Listed here are 8 point defects in crystals that contain aluminium with their distance to the site's neighbours, change in volume per atom and maximum gap near the Fermi level. The values were calculated with PBEsol, using VASP.

```
crystal,crystal structure,defect,mean distance to neighbours (Å),change in volume (%),max. gap near the Fermi level (eV)
LiAl4Cu3O8,C2,"Pb-doped, cell of 32 atoms",2.390,4.113,1.645
ScAlO3,R32,"Ti-doped, cell of 40 atoms",2.044,-0.715,3.330
Al4Ga3As2P5,R3m,25% Pb,2.707,6.155,0.271
MgAl2Se2S2,I4_1md,12.5% Cl,2.675,0.964,1.614
AlInSbAs,Pmm2,12.5% Ge,2.548,0.034,0.216
AlGaO3,C2/m,5.56% Cl,2.430,6.302,2.709
Al4GaSb5,Imm2,20% Te,2.732,1.212,0.613
Al2AsP,R3m,"Hg-doped, +4.5% biaxial strain in the (0001) plane, cell of 28 atoms",2.609,-0.061,1.055
```

The maximum gap near the Fermi level is largest for Ti-doped ScAlO3 and smallest for AlInSbAs with 12.5% Ge, the two values being 3.330 eV and 0.216 eV. The maximum gap near the Fermi level and the distance to the site's neighbours broadly move in opposite directions: where the former is larger, the latter is usually smaller. One exception is MgAl2Se2S2 with 12.5% Cl: its maximum gap near the Fermi level of 1.614 eV is larger than the 0.216 eV of AlInSbAs with 12.5% Ge, but its distance to the site's neighbours, 2.675 Å, is larger than that of AlInSbAs with 12.5% Ge, 2.548 Å. Crystals that contain oxygen, 3 in number, show a mean maximum gap near the Fermi level of 2.561 eV, compared with 0.754 eV for the rest.